Computed density and volume per atom across crystals of space group Pm

The table below lists the density and volume per atom of 12 crystals of space group Pm. All values were calculated with PBE in the unnamed code.

```
crystal	density (g/cm³)	volume per atom (Å³)
TiV4RuW2O20	3.878	15.91
Ni8Si7Ge	6.180	12.41
ZrHfGe2O8	6.280	11.96
AlGaPN	3.738	15.73
HfTiNb3Ru5	10.538	15.92
Mg3ZnSn2O8	5.156	11.59
NbCo4Ni3Si4	7.337	11.64
IrRu7Si6Ge2	8.970	14.04
Ge3SnC4	5.817	13.72
TiTaSi2	7.711	15.34
MnFeCoNi2	8.254	11.55
TaNb3N4	8.194	13.06
```

Knowing the volume per atom of a crystal here tells you little about its density, because the two do not track each other in any clear way. Mean atomic mass in u, divided by volume per atom in Å³, and multiplied by 1.6605: that is the density in g/cm³. For the 3 entries that contain titanium, the volume per atom averages 15.72 Å³. For all other entries the average is 12.86 Å³.